Band gap, maximum zone-centre phonon frequency without LO shift and volume per atom for a set of crystals that contain lithium

We calculated the band gap, maximum zone-centre phonon frequency without LO shift and volume per atom of 8 crystals that contain lithium with vdW-DF-C09. The runs were done in SIESTA. The table shows the results. The column for mean atomic mass follows directly from each formula.

| crystal | mean atomic mass (u) | band gap (eV) | max. phonon at Γ, no LO shift (cm⁻¹) | volume per atom (Å³) |
|---|---|---|---|---|
| Li2VSbO6 (R-3) | 28 | 1.567 | 775 | 9.93 |
| Li2TaNbO6 (R-3) | 38 | 2.747 | 893 | 10.64 |
| LiAg (CsCl type) | 57 | 0.000 | 349 | 14.96 |
| LiZnP (half-Heusler) | 34 | 1.280 | 383 | 15.56 |
| Li2InAg (F-43m) | 59 | 0.000 | 372 | 17.23 |
| Li3Bi (P6_3/mmc) | 57 | 0.419 | 414 | 21.25 |
| LiSbBr4 (R-3m) | 75 | 0.000 | 258 | 26.50 |
| LiLaBr4 (R-3m) | 78 | 1.940 | 275 | 26.99 |

The maximum zone-centre phonon frequency without LO shift is highest for Li2TaNbO6 (893 cm⁻¹) and lowest for LiSbBr4 (258 cm⁻¹). Crystals with a higher maximum zone-centre phonon frequency without LO shift mostly have a lower mean atomic mass. One exception is Li2TaNbO6. It has a higher maximum zone-centre phonon frequency without LO shift than Li2VSbO6 (893 cm⁻¹ against 775 cm⁻¹), but a higher mean atomic mass (38 u against 28 u).